## Crystals that contain titanium: bulk modulus, density of states near the Fermi level and Young's modulus

For 16 crystals that contain titanium, the table gives the bulk modulus, density of states near the Fermi level and Young's modulus as calculated with PBEsol in the unnamed code.

```
crystal    structure  bulk modulus (GPa)  DOS within 0.2 eV of the Fermi level (states/eV per atom)  Young's modulus (GPa)
TiTaWC3         Imm2                 336                                                        0.3                  552.7
Ti2MoCN2      I4/mmm                 316                                                        0.4                  475.6
TiC        rock salt                 268                                                        0.1                  463.5
TiTaN2         P-6m2                 324                                                        0.4                  456.6
Ti4MoN5         C2/m                 310                                                        0.4                  444.7
TiNb2CN2       P-6m2                 298                                                        0.7                  424.0
ZrTiNb2N4       P4mm                 302                                                        0.4                  418.4
ZrHfTi2N4       Pmm2                 276                                                        0.3                  391.7
HfTiWSi6          P2                 175                                                        0.3                  326.7
HfTiPC        P4/mmm                 180                                                        0.4                  296.5
TiAgRu2        I-4m2                 226                                                        1.0                  241.9
SrHfTi2O6     P4/mmm                 196                                                        0.5                  177.8
Ti2AlRu         P3m1                 142                                                        0.8                  146.1
Ti2NiMo       P4/mmm                 175                                                        0.9                  135.3
TiNb            Cmmm                 148                                                        1.7                  103.0
Ti2AlRu      Heusler                 171                                                        0.9                   92.8
```

- TiTaWC3 has the highest Young's modulus in the table, 552.7 GPa, and Ti2AlRu (Heusler) has the lowest Young's modulus, 92.8 GPa.
- On the whole, the crystals with the higher bulk modulus also have the higher Young's modulus.
- Compare ZrTiNb2N4 and TiC. The bulk modulus of ZrTiNb2N4 is higher, 302 GPa against 268 GPa, but its Young's modulus is lower: 418.4 GPa against 463.5 GPa.
- If we take the 3 crystals that contain ruthenium, their Young's modulus averages 160.3 GPa. The rest average 359.0 GPa.